For 15 films that contain niobium, the following table gives the work function and surface energy as calculated with PBE in VASP.

| crystal | crystal structure | film | work function (eV) | surface energy (J/m²) |
|---|---|---|---|---|
| TaNb3(110) | Fm-3m | 4.7 Å | 4.439 | 2.2 |
| NbP(110) | I4_1md | 4.7 Å | 4.597 | 2.0 |
| Nb2CN(11-20) | P3m1 | 5.0 Å | 3.904 | 1.3 |
| TiNbAlC(11-20) | P-6m2 | 4.6 Å | 3.736 | 2.5 |
| NbNi3(100) | Pmmn | 8.5 Å | 4.726 | 2.1 |
| TaNb2N3(10-10) | R32 | 4.4 Å | 3.925 | 3.0 |
| Nb2VSn(010) | Ama2 | 7.3 Å | 4.439 | 2.0 |
| NbNiSi(101) | P4_2/mmc | 6.6 Å | 3.495 | 1.6 |
| NbMo(010) | Cmmm | 13.8 Å | 4.493 | 2.4 |
| HfTa2NbO8(010) | Imm2 | 7.0 Å | 4.358 | 0.7 |
| Nb2WMo2(010) | Fmm2 | 4.6 Å | 4.474 | 2.6 |
| NbO2(110) | I4_1/a | 6.9 Å | 3.757 | 0.8 |
| NbN(110) | zinc blende | 10.1 Å | 4.230 | 0.9 |
| TaNb2C3(001) | Immm | 4.8 Å | 3.946 | 3.1 |
| NbAl2Ru3(10-10) | P-3m1 | 15.0 Å | 4.355 | 2.5 |

Sorting by work function leaves the surface energy scattered without a clear pattern.